**Calculated densities of states near the Fermi level of crystals that contain ruthenium**

The table lists the densities of states near the Fermi level of 12 crystals that contain ruthenium, calculated with LAK in VASP 6.6.1. These calculations start from structures relaxed with PBE. The column of mean atomic mass is derived from the formula alone.

```
crystal      structure  DOS within 0.2 eV of the Fermi level (states/eV per atom)  mean atomic mass (u)
PtRu2        CdI2 type                                                        1.0                132.41
RuMoS5            I4mm                                                        0.9                 51.05
RuRe              R-3m                                                        0.9                143.64
FeNi4Ru3          R-3m                                                        0.9                 74.23
LaAlRu            Imma                                                        0.6                 88.99
AlNi6Ru         P4/mmm                                                        0.5                 60.03
RuGeO4            Cmmm                                                        0.4                 39.62
YRu2P2          I4/mmm                                                        0.4                 70.60
CoRuSi4           R-3m                                                        0.3                 45.39
NaLaRu2O6        I-42m                                                        0.3                 46.00
Ni2RuMo3Si3       P3m1                                                        0.2                 65.62
SrCaTiRuO6        P4mm                                                        0.1                 37.26
```

- At the extremes of density of states near the Fermi level lie PtRu2, with 1.0 states/eV per atom, and SrCaTiRuO6, with 0.1 states/eV per atom.
- A higher mean atomic mass mostly goes with a higher density of states near the Fermi level.
- The trend does not hold for Ni2RuMo3Si3 and RuGeO4. Although the mean atomic mass of Ni2RuMo3Si3 is higher (65.62 u versus 39.62 u), its density of states near the Fermi level, 0.2 states/eV per atom, is lower than that of RuGeO4, 0.4 states/eV per atom.
- Averaged over the 3 crystals that contain oxygen, the density of states near the Fermi level is 0.3 states/eV per atom. The remaining crystals average 0.6 states/eV per atom.